# Sheets that contain tin: density of states near the Fermi level, mean nearest-neighbour distance and work function

Given: the density of states near the Fermi level, mean nearest-neighbour distance and work function of 13 sheets that contain tin, as calculated with PBEsol in GPAW.

| crystal | DOS within 0.2 eV of the Fermi level (states/eV per atom) | mean nearest-neighbour distance (Å) | work function (eV) |
|---|---|---|---|
| Zr2SnTeSe3S2 | 0.20 | 2.6265 | 5.4 |
| Nb2SnS6 | 0.22 | 2.4919 | 5.6 |
| HfSn2Te4SeS | 0.23 | 2.7296 | 5.2 |
| HfSnTe4 | 0.32 | 2.8737 | 5.2 |
| Hf2VSnS8 | 0.33 | 2.4554 | 5.9 |
| SnP5 | 0.36 | 2.3260 | 4.9 |
| Hf2MoSnS8 | 0.41 | 2.4815 | 5.9 |
| VSnSe3S | 0.42 | 2.4480 | 5.4 |
| TiSnTe4 | 0.47 | 2.7757 | 5.1 |
| NbSnSe2S2 | 0.47 | 2.5219 | 5.5 |
| ZrTiSn2Te8 | 0.47 | 2.8070 | 5.1 |
| GeSnTe4 | 0.58 | 2.8234 | 5.0 |
| ReSnS4 | 0.64 | 2.4002 | 5.6 |

The density of states near the Fermi level ranges from 0.20 states/eV per atom for Zr2SnTeSe3S2 to 0.64 states/eV per atom for ReSnS4. Here the work function does not follow the density of states near the Fermi level in any clear pattern.